## Change in volume per atom, substitution energy and distance to the site's neighbours: calculated values for hafnium-doped crystals

The 9 hafnium-doped crystals in this table are compared by change in volume per atom, substitution energy and distance to the site's neighbours. The calculations used PBE and were run in the unnamed plane-wave code.

| crystal | crystal structure | defect | change in volume (%) | substitution energy (eV) | mean distance to neighbours (Å) |
|---|---|---|---|---|---|
| Cs3La3Si2I4 | Cc | Hf-doped, cell of 24 atoms | -3.51 | 2.294 | 2.599 |
| YAuGe | P6_3mc | Hf-doped, cell of 24 atoms | -1.54 | 1.785 | 3.194 |
| NaAu2 | cubic Laves | Hf-doped, cell of 24 atoms | -1.17 | 1.560 | 3.282 |
| YPtSb | half-Heusler | Hf-doped, cell of 24 atoms | -0.71 | 1.389 | 2.691 |
| ZrSi2 | Cmcm | Hf-doped, cell of 30 atoms | -0.24 | 0.306 | 2.807 |
| TaNbC | P2/m | Hf-doped, cell of 24 atoms | 0.91 | 0.037 | 2.267 |
| Zr2Ni | I4/mcm | Hf-doped, cell of 24 atoms | -0.14 | 0.009 | 3.155 |
| Zr4WC5 | R-3m | Hf-doped, cell of 40 atoms | -0.11 | -0.085 | 2.317 |
| TiTa3C4 | Pmmm | Hf-doped, cell of 32 atoms | 0.67 | -0.626 | 2.263 |

There is a general tendency for the change in volume per atom to be smaller where the substitution energy is higher. The tendency does not hold for Hf-doped TaNbC and Hf-doped Zr4WC5. The substitution energy of Hf-doped TaNbC, 0.037 eV, is higher than that of Hf-doped Zr4WC5, -0.085 eV, but its change in volume per atom, 0.91 %, is larger than the -0.11 % of Hf-doped Zr4WC5. The substitution energy is highest for Hf-doped Cs3La3Si2I4 (2.294 eV) and lowest for Hf-doped TiTa3C4 (-0.626 eV). The mean substitution energy is -0.225 eV for the 3 crystals that contain carbon and 1.224 eV for all others.

Defect energies are for neutral defects, with atoms exchanged with the pure elements.